Each of the 12 crystals that contain hafnium in the table has its volume per atom, density and effective hole mass listed, as calculated with PBE in VASP 6.6.1.

```
crystal	volume per atom (Å³)	density (g/cm³)	hole mass (mₑ)
MgSc3HfIn3O12 (C2)	14.802	4.903	3.5
Hf4SN4O (Cm)	20.671	6.572	2.8
Hf2Si4GeSnO16 (P-4m2)	10.724	5.914	2.2
CsScHf2O6 (Amm2)	14.527	7.211	1.9
Hf2SiGeO8 (Imm2)	10.848	7.471	1.8
HfNF (P-1)	13.751	8.513	1.7
SrCaHf2O6 (Cmmm)	13.574	7.104	1.3
ZrHfSnO6 (P3m1)	11.158	8.010	1.0
Zr3Hf2O10 (R-3m)	11.053	7.918	0.7
Zr3HfO8 (R-3m)	11.098	7.234	0.7
Hf2TiSnPb4O12 (Imm2)	14.107	9.089	0.6
HfPdSn (half-Heusler)	21.410	10.435	0.5
```

In this table, the density and the volume per atom are not related in any clear way. The density equals the mean atomic mass divided by the volume per atom. With the mass in u and the volume in Å³, multiplying by 1.6605 gives g/cm³. The largest volume per atom in the table belongs to HfPdSn, at 21.410 Å³. At the other end is Hf2Si4GeSnO16, with 10.724 Å³.